**Calculated band gap and density of crystals of space group P1**

Below are the band gap and density of 11 crystals of space group P1, obtained from PBE calculations in VASP. The column of mean atomic mass is fixed by the composition and does not depend on the calculations. PBE usually gives volumes slightly larger than measured, and therefore densities slightly too low.

| crystal | mean atomic mass (u) | band gap (eV) | density (g/cm³) |
|---|---|---|---|
| Hf2Sn2TeSe4S3 | 94.51 | 0.8 | 4.5 |
| AlIn4SbAs4 | 90.77 | 0.0 | 5.1 |
| AlGaIn8As4P6 | 75.04 | 0.2 | 4.7 |
| HfW3O8 | 71.50 | 0.0 | 11.0 |
| Hf3WO8 | 70.61 | 0.0 | 10.3 |
| Al5Sb2AsP2 | 51.53 | 1.2 | 3.5 |
| ScGaIn2N4 | 50.04 | 1.1 | 5.7 |
| LuScSiGeO7 | 39.33 | 4.5 | 5.1 |
| MgZnSiGeN4 | 30.80 | 2.8 | 4.5 |
| Si3GeC2S2O2 | 27.70 | 2.3 | 2.8 |
| Al4B2P5N | 24.87 | 1.1 | 2.6 |

The mean atomic mass broadly decreases as the band gap increases across the table. Hf2Sn2TeSe4S3 is an exception: its band gap is larger than that of HfW3O8 (0.8 eV against 0.0 eV), yet its mean atomic mass is higher (94.51 u against 71.50 u). Of the crystals listed, 3 contain germanium. Their band gap averages 3.2 eV, that of the others 0.6 eV.